This table gives the Fermi velocity, volume per atom and density of states near the Fermi level for 7 crystals that contain nickel. The values come from calculations with PBEsol, done in the unnamed code. The mean atomic mass depends only on the formula, not on the calculations.

```
crystal             mean Fermi velocity (×10⁵ m/s)  volume per atom (Å³)  mean atomic mass (u)  DOS within 0.2 eV of the Fermi level (states/eV per atom)
TaNi (P4/nmm)                                 4.34                  14.1                119.82                                                       0.54
NiSn (NiAs type)                              6.93                  16.8                 88.70                                                       0.52
FeNi3 (Cu3Au type)                            3.26                  10.6                 57.98                                                       0.73
AlNi3 (Cu3Au type)                            2.37                  10.9                 50.77                                                       0.90
NiSi (rock salt)                              8.11                  12.8                 43.39                                                       0.57
NiSi (P6_3/mmc)                               7.09                  14.9                 43.39                                                       0.48
NiSi2 (fluorite)                              6.56                  13.0                 38.29                                                       0.30
```

The volume per atom of NiSn is 16.8 Å³, the largest in the table. The volume per atom of FeNi3 is 10.6 Å³, the smallest. Most crystals with a larger volume per atom have a lower density of states near the Fermi level. The rule is not strict. The tendency fails for NiSn and NiSi2. Of the two, NiSn has the larger volume per atom, with 16.8 Å³ against 13.0 Å³. But the density of states near the Fermi level of NiSn is higher: 0.52 states/eV per atom against 0.30 states/eV per atom. Compare NiSi (rock salt) with NiSi2. Their values of volume per atom are close, at 12.8 Å³ and 13.0 Å³. Their values of density of states near the Fermi level are not: 0.57 states/eV per atom and 0.30 states/eV per atom.